This memo covers 10 point defects in crystals that contain zirconium. Their distance to the site's neighbours and change in volume per atom were calculated with SevenNet using SevenNet-l3i5+D3(BJ), and the results are tabulated below.

```
crystal    crystal structure                                          defect  mean distance to neighbours (Å)  change in volume (%)
Zr3Si3N8                  R3                                         6.25% S                             2.44                  4.03
ZrGe3O8                 Immm                      Nb-doped, cell of 24 atoms                             2.03                  3.50
ZrSnS4                 P-3m1                      Cl-doped, cell of 36 atoms                             2.76                  1.36
ZrO2                  rutile  6.25% F, +1% biaxial strain in the (001) plane                             2.30                  1.08
ZrGeO4                I4_1/a                      Ti-doped, cell of 24 atoms                             1.85                  0.65
ZrHf2TiO8               Pmm2                       F-doped, cell of 24 atoms                             2.03                  0.59
Sr2ZrHfO6               I4/m                       H-doped, cell of 30 atoms                             2.10                  0.24
ZrCoBi          half-Heusler                      Pb-doped, cell of 24 atoms                             2.69                 -0.15
ZrHfO4                 P-4m2  6.25% N, −1% biaxial strain in the (001) plane                             2.10                 -0.47
ZrHfSeS3                P3m1                       P-doped, cell of 24 atoms                             2.55                 -1.11
```

Cl-doped ZrSnS4 shows the largest distance to the site's neighbours in the table, at 2.76 Å, whilst Ti-doped ZrGeO4 shows the smallest, at 1.85 Å. In this table there is no clear relationship between distance to the site's neighbours and change in volume per atom. For the 6 entries that contain oxygen, the mean distance to the site's neighbours is 2.07 Å. The remaining entries have a mean of 2.61 Å.